For this report, 13 crystals of three elements were studied. Their effective electron mass and minimum direct gap, as calculated with PBE in CP2K 2026.2, are shown in the table. For the relaxation of the crystal structures, r2SCAN was used, a different method from the one behind these values. It should be said that the mean atomic mass is taken from the formula and not from the calculations.

| crystal | structure | electron mass (mₑ) | mean atomic mass (u) | minimum direct gap (eV) |
|---|---|---|---|---|
| ZrSi3O8 | Fmm2 | 0.952 | 25.29 | 5.06 |
| Y2Mg3As4 | P-43m | 0.412 | 61.16 | 1.75 |
| Y2Mg3Bi4 | P-43m | 0.424 | 120.74 | 1.25 |
| Mg3Zn5Te8 | Pm | 0.120 | 88.79 | 1.48 |
| NaSbO3 | R-3 | 0.397 | 38.55 | 3.07 |
| La3LuO6 | Cm | 1.304 | 68.77 | 3.95 |
| Hf3TiO8 | Pm-3m | 1.617 | 59.28 | 1.61 |
| Hf3TiO8 | I-42m | 2.974 | 59.28 | 3.55 |
| Y2Mg3P4 | P-43m | 0.413 | 41.62 | 1.83 |
| GaIn4P5 | R3m | 0.057 | 68.39 | 0.47 |
| Zr3HfO8 | Amm2 | 0.836 | 48.35 | 4.31 |
| Pb2OF2 | Cmmm | 0.196 | 93.68 | 1.54 |
| Ca2OF2 | Cmmm | 0.633 | 26.83 | 3.38 |

On the whole, the mean atomic mass tends to be lower where the minimum direct gap is larger. La3LuO6 and Y2Mg3P4 go against this tendency. La3LuO6 has the larger minimum direct gap of the two (3.95 eV against 1.83 eV), but its mean atomic mass (68.77 u) is higher than that of Y2Mg3P4 (41.62 u). A further exception is Zr3HfO8. Its minimum direct gap is larger than that of Ca2OF2 (4.31 eV compared with 3.38 eV), yet its mean atomic mass (48.35 u) is higher than that of Ca2OF2 (26.83 u). For the crystals that contain oxygen, 8 in total, the mean minimum direct gap is 3.31 eV. For the rest it is 1.36 eV.